Here we collect 10 crystals of space group P3m1 together with their mean nearest-neighbour distance, elastic constant C12 and longitudinal speed of sound. Every value was calculated with PET-OMat-S, using UPET 0.3.1.

```
crystal,mean nearest-neighbour distance (Å),C12 (GPa),longitudinal speed of sound (km/s)
Zr2HfTaNb2N6,2.23,179,6.439
HfTaCrN3,2.15,176,5.905
Ni2CuIr3,2.58,175,4.879
AlCoNi,2.49,108,6.010
CdAg2Au,2.93,76,3.141
NiAuSn2,2.64,73,3.569
MgZn5Se2S4,2.38,46,4.926
Ga5BAs6,2.38,40,4.867
Hg4Se3S,2.67,36,2.897
Hg6Se5S,2.68,34,2.864
```

The elastic constant C12 ranges from 34 GPa for Hg6Se5S up to 179 GPa for Zr2HfTaNb2N6. As a rule of thumb, a higher elastic constant C12 goes with a higher longitudinal speed of sound in this table, with some exceptions.

CdAg2Au and MgZn5Se2S4 go against the tendency. Although the elastic constant C12 of CdAg2Au is higher (76 GPa versus 46 GPa), its longitudinal speed of sound is lower than that of MgZn5Se2S4 (3.141 km/s versus 4.926 km/s). Of the crystals in the table, 3 contain selenium. Their mean elastic constant C12 is 39 GPa, while that of the others is 118 GPa.